## Calculated elastic constant C11 and shear modulus for crystals of four elements

Each row of the table is one of 9 crystals of four elements. The columns hold elastic constant C11 and shear modulus. These were obtained from calculations with N12 in VASP.

```
crystal     structure  C11 (GPa)  shear modulus (GPa)
In3AuP2Te2      P-4m2         90                   23
Rb2KNb3O9        P3m1        202                   31
LiAlCd2Se4      I-42m         59                   18
AlCd2AgSe4      I-42m         68                   18
BaSrTi2O6         R3m        270                   55
AlCd2AuSe4      I-42m         71                   17
In3AgP2Te2      P-4m2         87                   21
LiIn3P2Te2      P-4m2         85                   18
AlAgSiS4          I-4         63                   20
```

For BaSrTi2O6, the shear modulus is 55 GPa. No other crystal in the table reaches this value. At the other end, AlCd2AuSe4 has the lowest shear modulus, 17 GPa. As a rule, the elastic constant C11 is higher in crystals whose shear modulus is higher. LiAlCd2Se4 and AlCd2AuSe4 are an example of an exception. Although the shear modulus of LiAlCd2Se4 is higher, at 18 GPa against 17 GPa, its elastic constant C11 is lower, at 59 GPa against 71 GPa.

Calculations of this kind do not establish that a crystal can be made. Some of the crystals here exist only on paper.